# Calculated volume per atom and density of states near the Fermi level of crystals that contain aluminium

The volume per atom and density of states near the Fermi level shown below were not measured but calculated, with PBEsol in VASP, for 10 crystals that contain aluminium.

| crystal | structure | volume per atom (Å³) | DOS within 0.2 eV of the Fermi level (states/eV per atom) |
|---|---|---|---|
| AlFeBi2O6 | P4/mmm | 10.77 | 0.31 |
| LiAl2Cu | Heusler | 13.42 | 0.22 |
| AlCu | P2_1/m | 13.49 | 0.21 |
| Ti2AlC | R-3m | 13.70 | 0.37 |
| TiAlCuPt | F-43m | 14.10 | 0.39 |
| HfTaAlC | P-3m1 | 15.16 | 0.31 |
| TaAl2 | P6_422 | 16.49 | 0.67 |
| Al3Ga2As3N2 | Cm | 17.24 | 0.05 |
| Al3InAs4 | P2/m | 19.37 | 0.29 |
| Al2Ga2Sb3N | Pm | 23.60 | 0.22 |

If we sort the table by volume per atom, Al2Ga2Sb3N comes out on top with 23.60 Å³, and AlFeBi2O6 sits at the bottom with 10.77 Å³. Knowing the density of states near the Fermi level of a crystal in this table does not tell us much about its volume per atom, since the two show no clear relation here.